The table below gives the density of states near the Fermi level and mean nearest-neighbour distance of 17 crystals that contain silicon, calculated with LDA in CP2K. The column for mean atomic mass requires no calculation, since it follows from the formula.

```
crystal     structure  DOS within 0.2 eV of the Fermi level (states/eV per atom)  mean nearest-neighbour distance (Å)  mean atomic mass (u)
MoSiGe           I4mm                                                        0.1                               2.5975                  65.6
Si2GeSn2         Imm2                                                        0.0                               2.4737                  73.2
MgSiP2           R-3m                                                        0.4                               2.4712                  28.6
VSi2           P6_422                                                        0.6                               2.4550                  35.7
VFe2Si        Heusler                                                        0.9                               2.3877                  47.7
NiSi2          I4/mcm                                                        0.3                               2.3849                  38.3
ZnSiPbS4          R3m                                                        0.2                               2.3842                  61.3
CoNiSi2          P2_1                                                        0.4                               2.3002                  43.4
CoNiSi4        P4/mmm                                                        0.2                               2.2826                  38.3
CoNi3Si3Ge         Pm                                                        0.3                               2.2458                  49.0
Ni6Si2B         P-62m                                                        0.4                               2.1887                  46.6
Si4GeC           Imm2                                                        0.0                               2.1575                  32.8
Si3C            P-4m2                                                        0.1                               2.0356                  24.1
Si3C2            R-3m                                                        0.2                               1.9252                  21.7
Si5GeC4          P3m1                                                        0.2                               1.9178                  26.1
BSi2N            Pmm2                                                        0.2                               1.7719                  20.2
AlSiGeO6           P2                                                        0.7                               1.6444                  24.9
```

The mean atomic mass and the mean nearest-neighbour distance tend to rise together: crystals with a higher mean atomic mass mostly show a larger mean nearest-neighbour distance. This does not hold for CoNi3Si3Ge and MgSiP2. The mean atomic mass of CoNi3Si3Ge is higher, at 49.0 u against 28.6 u, but its mean nearest-neighbour distance is smaller, at 2.2458 Å against 2.4712 Å. The tendency does not hold for Ni6Si2B and VSi2 either. Of these two, Ni6Si2B has the higher mean atomic mass (46.6 u versus 35.7 u), and yet its mean nearest-neighbour distance of 2.1887 Å is smaller than that of VSi2, which is 2.4550 Å. At 2.5975 Å, the mean nearest-neighbour distance of MoSiGe is the largest in the table. That of AlSiGeO6, at 1.6444 Å, is the smallest.